Calculated band gap and ionisation energy for films with (110) faces

Below, band gap and ionisation energy for 12 films with (110) faces. All of it was calculated in VASP 6.6.1 at the HSE06 level. The atoms sit where a prior PBE relaxation put them.

```
crystal        crystal structure                     film  band gap (eV)  ionisation energy (eV)
GaSb(110)            zinc blende                    6.6 Å            0.7                     5.0
RbKAu2(110)              Heusler                   11.6 Å            0.9                     3.5
YSc2GaN4(110)                  –  10 Å, Ga at the surface            0.9                     5.3
YSc2InN4(110)                  –  10 Å, In at the surface            1.0                     4.5
BP(110)              zinc blende                    8.0 Å            1.4                     6.2
InP(110)                       –    8 Å, P at the surface            1.9                     5.6
AlSb(110)            zinc blende                    4.4 Å            2.1                     5.6
GeSe2(110)                 I-42d                   15.0 Å            2.3                     6.8
AgGaS2(110)                    –    8 Å, S at the surface            2.8                     6.7
Al3PN2(110)               Cmc2_1                   10.1 Å            3.2                     6.2
Li2S(110)           antifluorite                    8.1 Å            4.5                     6.1
SiGeO4(110)               C222_1                    5.1 Å            5.9                     9.8
```

As the ionisation energy goes up, the band gap mostly goes up with it. GeSe2(110) breaks this: its ionisation energy is higher than that of Li2S(110), 6.8 eV against 6.1 eV, yet its band gap is smaller, 2.3 eV against 4.5 eV. The ionisation energy spans from RbKAu2(110), at 3.5 eV, to SiGeO4(110), at 9.8 eV. BP(110) and Li2S(110) have nearly the same ionisation energy, 6.2 eV and 6.1 eV, but clearly different band gaps, 1.4 eV and 4.5 eV.